## Results for gallium vacancies in crystals that contain gallium: maximum shift of a host atom and maximum gap near the Fermi level

Below are maximum shift of a host atom and maximum gap near the Fermi level for 10 gallium vacancies in crystals that contain gallium. All numbers come from our own r2SCAN calculations in the unnamed plane-wave code.

| crystal | crystal structure | defect | max. shift of a host atom (Å) | max. gap near the Fermi level (eV) |
|---|---|---|---|---|
| K2Ga3 | I4/mmm | Ga vacancy (5-fold site), cell of 29 atoms | 2.179 | 0.34 |
| GaP | R-3m | Ga vacancy, cell of 27 atoms | 0.500 | 0.46 |
| ScGa3C3 | P6_3/mmc | Ga vacancy (4-fold site), cell of 55 atoms | 0.318 | 0.68 |
| YGa2N3 | P3m1 | Ga vacancy (site 1 of 2), cell of 23 atoms | 0.296 | 0.58 |
| Ga5As4P | Imm2 | Ga vacancy (next to 2 As and 2 P), cell of 29 atoms | 0.277 | 1.06 |
| Ga3InAs4 | Amm2 | Ga vacancy (site 2 of 2), cell of 31 atoms | 0.222 | 0.65 |
| AlGa2N3 | P6_3mc | Ga vacancy (site 2 of 2), cell of 47 atoms | 0.215 | 0.96 |
| GaCuO2 | R-3m | Ga vacancy, cell of 27 atoms | 0.202 | 1.47 |
| Sc3Ga2InN6 | Cm | Ga vacancy (site 2 of 2), cell of 23 atoms | 0.193 | 1.93 |
| Sc3GaO6 | R-3 | Ga vacancy, cell of 39 atoms | 0.138 | 4.20 |

The table shows the maximum gap near the Fermi level mostly running against the maximum shift of a host atom: larger maximum shift of a host atom, smaller maximum gap near the Fermi level. The Ga vacancy in ScGa3C3 and the Ga vacancy in YGa2N3 do not fit the tendency. With the larger maximum shift of a host atom (0.318 Å against 0.296 Å), the Ga vacancy in ScGa3C3 still has the larger maximum gap near the Fermi level (0.68 eV against 0.58 eV).